**Results for films that contain yttrium: ionisation energy, electron affinity and band gap**

Below are the ionisation energy, electron affinity and band gap of 7 films that contain yttrium, all calculated with LDA in SIESTA 5.4.2. All structures had been relaxed beforehand with PBE.

```
crystal	crystal structure	film	ionisation energy (eV)	electron affinity (eV)	band gap (eV)
Y2Al2SeO5(11-20)	–	11 Å, Se at the surface	7.066	4.507	2.6
YClO(100)	P4/nmm	3.9 Å	7.366	2.342	5.0
Y2O3(0001)	R-3c	10.1 Å	3.733	0.790	2.9
YZnAsO(100)	P4/nmm	5.9 Å	3.572	3.116	0.5
Y4CdAs4S(11-20)	R3m	9.0 Å	4.470	3.399	1.1
Y2ClF(11-20)	R3m	5.5 Å	2.409	2.245	0.2
Y2Sc3AlN6(010)	C2/m	9.7 Å	2.723	2.021	0.7
```

Where the ionisation energy is higher, the band gap tends to be larger too. Compare Y2Al2SeO5(11-20) with Y2O3(0001). The ionisation energy of Y2Al2SeO5(11-20) is higher (7.066 eV against 3.733 eV), and still its band gap of 2.6 eV is smaller than that of Y2O3(0001), which is 2.9 eV. Taking the 4 crystals that contain oxygen, the mean ionisation energy is 5.434 eV, against 3.201 eV for the rest.